Crystals that contain oxygen compared by longitudinal speed of sound, bulk modulus and volume per atom

The table below lists the longitudinal speed of sound, bulk modulus and volume per atom of 16 crystals that contain oxygen, calculated with PBEsol in SIESTA. Unlike the other columns, the mean atomic mass is taken from the formula rather than calculated.

| crystal | longitudinal speed of sound (km/s) | bulk modulus (GPa) | mean atomic mass (u) | volume per atom (Å³) |
|---|---|---|---|---|
| K2TaNbO6 (Fm-3m) | 7.9 | 200.4 | 44.8 | 12.675 |
| BaFeO3 (cubic perovskite) | 6.6 | 159.7 | 48.2 | 11.875 |
| Ba2TaAlO6 (Fm-3m) | 6.5 | 176.8 | 57.9 | 12.591 |
| SrGe2PbO6 (Fm-3m) | 6.5 | 168.8 | 53.6 | 11.428 |
| MgCdO2 (P4/mmm) | 6.3 | 142.1 | 42.2 | 11.647 |
| BaGe2PbO6 (Fm-3m) | 6.1 | 154.6 | 58.6 | 11.905 |
| KTaO2 (P6_3/mmc) | 5.9 | 159.3 | 63.0 | 12.366 |
| NaTaO2 (P6_3/mmc) | 5.9 | 164.9 | 59.0 | 10.828 |
| Zn4TeO7 (F-43m) | 5.8 | 134.7 | 41.8 | 13.421 |
| ZnO (P4_2/mnm) | 5.8 | 134.5 | 40.7 | 12.450 |
| MgIn4CdO8 (F-43m) | 5.7 | 141.0 | 51.7 | 13.633 |
| BiO2 (fluorite) | 4.8 | 152.9 | 80.3 | 13.821 |
| LiBiO3 (R3c) | 4.7 | 84.9 | 52.8 | 11.950 |
| BaO (rock salt) | 4.7 | 77.4 | 76.7 | 20.981 |
| Na3IO (Pm-3m) | 4.3 | 32.5 | 42.4 | 20.518 |
| ZnPdPb2O6 (R3) | 4.2 | 111.2 | 68.2 | 12.597 |

- Crystals with a higher bulk modulus mostly have a higher longitudinal speed of sound as well, though not in every case.
- One exception: KTaO2 has the higher bulk modulus (159.3 GPa against 142.1 GPa for MgCdO2), yet its longitudinal speed of sound (5.9 km/s) is lower than that of MgCdO2 (6.3 km/s).
- Likewise, BiO2 shows a higher bulk modulus than Zn4TeO7 (152.9 GPa vs. 134.7 GPa), while its longitudinal speed of sound is lower (4.8 km/s vs. 5.8 km/s).